# Calculated lattice parameters a for crystals with the cubic perovskite structure

I ran LDA calculations in VASP 6.6.1 for 18 crystals with the cubic perovskite structure, and the table collects the resulting lattice parameters a. Unlike the other columns, the mean atomic mass does not depend on the calculations. It is given by the formula.

| crystal | mean atomic mass (u) | a (Å) |
|---|---|---|
| LiLaO3 | 39 | 3.6913 |
| NaGeO3 | 29 | 3.6914 |
| CaTiO3 | 27 | 3.8080 |
| NaMgF3 | 21 | 3.8111 |
| BaFeO3 | 48 | 3.8579 |
| BaTiO3 | 47 | 3.9498 |
| KZnF3 | 32 | 3.9779 |
| TlNiF3 | 64 | 3.9812 |
| KTeO3 | 43 | 4.0374 |
| SrHfO3 | 63 | 4.0604 |
| SrZrO3 | 45 | 4.0989 |
| BaZrO3 | 55 | 4.1577 |
| KCaF3 | 27 | 4.3278 |
| KAuF3 | 59 | 4.3299 |
| SrIrSe3 | 103 | 4.9117 |
| TlSnCl3 | 86 | 5.3643 |
| CsPbCl3 | 89 | 5.4994 |
| CsSnI3 | 126 | 6.0507 |

Of all the entries, CsSnI3 comes out with the largest lattice parameter a (6.0507 Å) and LiLaO3 with the smallest (3.6913 Å). The lattice parameter a and the mean atomic mass broadly move together here. A larger lattice parameter a usually means a higher mean atomic mass, though not in every case. KCaF3 and BaFeO3 are a case where the trend breaks. Although KCaF3 has the larger lattice parameter a, at 4.3278 Å versus 3.8579 Å, its mean atomic mass is lower, at 27 u versus 48 u. The mean lattice parameter a is 3.9281 Å for the 9 crystals that contain oxygen and 4.6949 Å for all the others.